The table lists the formation energy, volume per atom and density of 10 crystals that contain antimony, calculated with LDA in SIESTA. Only the mean atomic mass comes from the formula. It is not an outcome of the calculations.

\begin{tabular}{lrrrrr}
\hline
crystal & structure & mean atomic mass (u) & formation energy (eV/atom) & volume per atom (Å³) & density (g/cm³) \\
\hline
Al4B4Sb5As3 & P3m1 & 62 & 0.15 & 20.970 & 4.9 \\
GaSb2AsP2 & Cm & 75 & 0.13 & 26.182 & 4.8 \\
AlSb & Pa-3 & 74 & -0.07 & 26.189 & 4.7 \\
GaIn4Sb3P2 & Cm & 96 & -0.11 & 28.976 & 5.5 \\
AlGaInSb3 & Imm2 & 96 & -0.12 & 30.231 & 5.3 \\
In6SbAs5 & P3m1 & 99 & -0.18 & 28.663 & 5.7 \\
Sb2POF & P4/nmm & 62 & -1.07 & 16.832 & 6.1 \\
Y3Sb2P & Immm & 90 & -1.38 & 25.635 & 5.8 \\
BaSbO3 & C2/m & 61 & -2.45 & 14.968 & 6.8 \\
Ba2BiSbO6 & C2/m & 70 & -2.46 & 15.422 & 7.6 \\
\hline
\end{tabular}

The highest density in the table belongs to Ba2BiSbO6, the lowest density to AlSb. Crystals with a higher density tend to have a lower formation energy, though not without exception.

Compare Al4B4Sb5As3 and AlSb: the first has the higher density, 4.9 g/cm³ against 4.7 g/cm³, but its formation energy is higher, 0.15 eV/atom against -0.07 eV/atom. In6SbAs5 and Y3Sb2P have nearly the same density, 5.7 g/cm³ and 5.8 g/cm³, but clearly different formation energy: -0.18 eV/atom against -1.38 eV/atom.